Summary of computed formation energy and Fermi velocity for crystals that contain bismuth

For 7 crystals that contain bismuth, the formation energy and Fermi velocity were calculated with PBEsol using GPAW. The results are given in the table below. The mean atomic mass in the table was obtained from the chemical formula and was not a result of the calculations.

| crystal | formation energy (eV/atom) | mean atomic mass (u) | mean Fermi velocity (×10⁵ m/s) |
|---|---|---|---|
| LaLuBiP (R3m) | -1.1978 | 138.46 | 5.40 |
| CuBiSe2 (R3m) | -0.0727 | 107.62 | 4.25 |
| PbBi (P2_1/m) | 0.0224 | 208.09 | 8.73 |
| GaTlBi2 (P-4m2) | 0.0570 | 173.02 | 6.38 |
| GaTlBi2 (P4/mmm) | 0.0576 | 173.02 | 9.63 |
| PbBi (rock salt) | 0.0889 | 208.09 | 13.09 |
| AgAu2Bi (F-43m) | 0.0964 | 177.70 | 9.94 |

In most cases, a higher formation energy was accompanied by a higher Fermi velocity. An exception was CuBiSe2, whose formation energy of -0.0727 eV/atom exceeded the -1.1978 eV/atom of LaLuBiP, while its Fermi velocity of 4.25 ×10⁵ m/s was lower than the 5.40 ×10⁵ m/s of LaLuBiP.